## The elastic constant C11 and lattice parameter c of crystals with the wurtzite structure

This table gives the elastic constant C11 and lattice parameter c for 19 crystals with the wurtzite structure. The values come from calculations with PET-OMAD-S, done in UPET 0.3.1.

| crystal | C11 (GPa) | c (Å) |
|---|---|---|
| LiF | 86.01 | 4.7914 |
| AlN | 370.09 | 4.9854 |
| MgO | 192.10 | 5.0411 |
| SiC | 490.25 | 5.0499 |
| GaN | 333.29 | 5.1873 |
| ZnO | 196.61 | 5.2181 |
| BP | 359.83 | 5.2794 |
| GaP | 141.32 | 6.3190 |
| MgS | 78.79 | 6.4142 |
| GaAs | 118.19 | 6.5859 |
| LiBr | 27.48 | 6.6096 |
| CdS | 83.30 | 6.7163 |
| HgS | 76.43 | 6.7766 |
| MgSe | 66.30 | 6.7790 |
| CdSe | 70.72 | 7.0263 |
| InAs | 86.51 | 7.0669 |
| GaBi | 63.27 | 7.3660 |
| HgTe | 51.28 | 7.5629 |
| InSb | 70.97 | 7.5692 |

The table shows an inverse link. A higher elastic constant C11 mostly comes with a smaller lattice parameter c. BP does not fit the pattern when set beside LiF. Its elastic constant C11 is higher (359.83 GPa against 86.01 GPa). Its lattice parameter c is larger (5.2794 Å against 4.7914 Å). The elastic constant C11 is almost equal for LiF (86.01 GPa) and InAs (86.51 GPa). The lattice parameter c, however, is 4.7914 Å for LiF and 7.0669 Å for InAs.